**Calculated formation energy and volume per atom for crystals of space group P-62m**

For 10 crystals of space group P-62m, the table gives the formation energy and volume per atom as calculated with LDA in VASP. Since LDA usually gives volumes slightly smaller than measured, the densities it gives are slightly too high.

| crystal | formation energy (eV/atom) | volume per atom (Å³) |
|---|---|---|
| LiY3Se2S3 | −1.499 | 32.71 |
| Sc5GaN6 | −1.862 | 12.52 |
| MnPdGe | −0.182 | 13.72 |
| ScFeGe | −0.677 | 14.32 |
| PdWGe | 0.033 | 14.64 |
| ScIrAs | −1.039 | 15.89 |
| B6PN5 | −1.018 | 9.73 |
| PdPtSi | −0.763 | 14.00 |
| GaPd2 | −0.612 | 14.01 |
| TaN | −1.566 | 11.08 |

- Of all the crystals listed, LiY3Se2S3 has the largest volume per atom (32.71 Å³) and B6PN5 the smallest (9.73 Å³).
- Comparing the volume per atom with the formation energy does not reveal any clear pattern here.
- A mean volume per atom of 11.11 Å³ is found for the 3 crystals that contain nitrogen, and one of 17.04 Å³ for the others.